## Table of effective hole mass, band gap and effective electron mass for crystals of space group R3m

This table collects calculated effective hole mass, band gap and effective electron mass for 9 crystals of space group R3m, obtained with TPSS in VASP. Before these calculations, all structures had been relaxed with PBE. The column for mean atomic mass is derived from the formula alone.

| crystal | hole mass (mₑ) | band gap (eV) | mean atomic mass (u) | electron mass (mₑ) |
|---|---|---|---|---|
| Zn3Ga2O6 | 0.905 | 0.933 | 39.23 | 0.17 |
| Al2AsP | 0.293 | 1.478 | 39.96 | 0.32 |
| Si13Ge | 0.235 | 0.609 | 31.27 | 0.27 |
| Al5Sb3As2 | 0.232 | 0.702 | 65.00 | 0.12 |
| B5Sb3As2 | 0.226 | 0.617 | 56.92 | 0.31 |
| AlGaIn2P4 | 0.206 | 0.962 | 56.28 | 0.11 |
| AlGa3As2P2 | 0.174 | 1.113 | 55.99 | 0.09 |
| Al2Ga3As4P | 0.151 | 1.019 | 59.38 | 0.08 |
| AlIn3As2P2 | 0.115 | 0.472 | 72.90 | 0.04 |

Most crystals with a larger effective hole mass also show a larger effective electron mass, although the pattern is not strict. Against this tendency, Zn3Ga2O6 combines a larger effective hole mass than B5Sb3As2 (0.905 mₑ against 0.226 mₑ) with an effective electron mass that is smaller (0.17 mₑ against 0.31 mₑ). The effective electron mass ranges from 0.04 mₑ for AlIn3As2P2 to 0.32 mₑ for Al2AsP. Almost the same effective hole mass (0.235 mₑ for Si13Ge, 0.232 mₑ for Al5Sb3As2) goes with a clearly different effective electron mass (0.27 mₑ against 0.12 mₑ).